## The maximum shift of a host atom and outward shift of the neighbours of point defects in crystals that contain aluminium

Listed below are 16 point defects in crystals that contain aluminium with their maximum shift of a host atom and outward shift of the neighbours, each worked out in VASP with PBEsol.

<table>
<tr><th>crystal</th><th>crystal structure</th><th>defect</th><th>max. shift of a host atom (Å)</th><th>mean outward shift of neighbours (Å)</th></tr>
<tr><td>TaNbAl12Mo2</td><td>Pmmm</td><td>Al vacancy (site 2 of 6), cell of 31 atoms</td><td>0.10</td><td>-0.05</td></tr>
<tr><td>Sc3AlN4</td><td>Pm-3m</td><td>N vacancy (next to 6 Sc), cell of 31 atoms</td><td>0.06</td><td>0.06</td></tr>
<tr><td>AlIn5As5P</td><td>Cm</td><td>Al-on-As antisite (site 5 of 5), cell of 24 atoms</td><td>0.08</td><td>0.03</td></tr>
<tr><td>AlGa2As3</td><td>Imm2</td><td>Al vacancy, cell of 29 atoms</td><td>0.31</td><td>-0.26</td></tr>
<tr><td>AlGaInAs3</td><td>Cm</td><td>In-on-As antisite (site 3 of 6), cell of 24 atoms</td><td>0.23</td><td>0.11</td></tr>
<tr><td>ScAlGa2N4</td><td>P-42m</td><td>Sc-on-Al antisite, cell of 32 atoms</td><td>0.15</td><td>0.15</td></tr>
<tr><td>Al3Ni4Sn</td><td>Im-3m</td><td>Al-on-Ni antisite, cell of 32 atoms</td><td>0.11</td><td>0.11</td></tr>
<tr><td>Ti5AlSiC3</td><td>R3m</td><td>C vacancy (site 1 of 3), cell of 39 atoms</td><td>0.06</td><td>0.06</td></tr>
<tr><td>AlInP2</td><td>R3m</td><td>Al vacancy, cell of 27 atoms</td><td>2.20</td><td>-0.66</td></tr>
<tr><td>AlCuO2</td><td>P6_3/mmc</td><td>Cu-on-Al antisite, cell of 32 atoms</td><td>0.08</td><td>0.08</td></tr>
<tr><td>AlGa3O6</td><td>Cm</td><td>Al-on-Ga antisite (site 1 of 3), cell of 30 atoms</td><td>0.08</td><td>-0.06</td></tr>
<tr><td>TiTaAl4</td><td>Imma</td><td>Ti vacancy, cell of 23 atoms</td><td>0.06</td><td>-0.02</td></tr>
<tr><td>Al2Ru</td><td>P4/mmm</td><td>Ru vacancy, cell of 23 atoms</td><td>0.09</td><td>-0.01</td></tr>
<tr><td>Al2In4Sb3P3</td><td>P3m1</td><td>Sb vacancy (next to 3 Al and 1 In), cell of 35 atoms</td><td>0.47</td><td>-0.43</td></tr>
<tr><td>ScAl2GaO6</td><td>Cm</td><td>Al vacancy (site 2 of 2), cell of 29 atoms</td><td>0.29</td><td>0.12</td></tr>
<tr><td>AlInSbP</td><td>P3m1</td><td>Sb-on-Al antisite, cell of 36 atoms</td><td>0.25</td><td>0.25</td></tr>
</table>

For these crystals, the outward shift of the neighbours and the maximum shift of a host atom appear to vary independently of each other. The 4 crystals that contain phosphorus have a mean outward shift of the neighbours of -0.20 Å. The others average 0.02 Å.